### Density of states near the Fermi level, density, Fermi velocity and mean nearest-neighbour distance of crystals of space group P-3m1 that contain carbon

Listed below are 8 crystals of space group P-3m1 that contain carbon together with their density of states near the Fermi level, density, Fermi velocity and mean nearest-neighbour distance, each obtained from a PBEsol calculation in GPAW.

| crystal | DOS within 0.2 eV of the Fermi level (states/eV per atom) | density (g/cm³) | mean Fermi velocity (×10⁵ m/s) | mean nearest-neighbour distance (Å) |
|---|---|---|---|---|
| TaMoC2 | 0.6 | 11.49 | 3.918 | 2.22 |
| HfMoC2 | 0.4 | 10.62 | 3.251 | 2.25 |
| TaNbC2 | 0.4 | 9.60 | 4.330 | 2.13 |
| Nb2C | 0.5 | 7.96 | 2.890 | 2.18 |
| CrMoC2 | 0.4 | 7.72 | 3.030 | 2.08 |
| VMoC2 | 0.7 | 7.30 | 3.102 | 2.13 |
| TiMoC2 | 0.5 | 6.66 | 3.047 | 2.19 |
| Sc2C | 0.9 | 3.22 | 2.160 | 2.26 |

Crystals with a higher Fermi velocity tend, on the whole, to have a higher density as well. One departure from the trend involves VMoC2 and Nb2C. The Fermi velocity is 3.102 ×10⁵ m/s for VMoC2 and 2.890 ×10⁵ m/s for Nb2C, whereas the density is 7.30 g/cm³ and 7.96 g/cm³ respectively, so the density of VMoC2 is lower despite its higher Fermi velocity. The density ranges from 3.22 g/cm³ for Sc2C up to 11.49 g/cm³ for TaMoC2.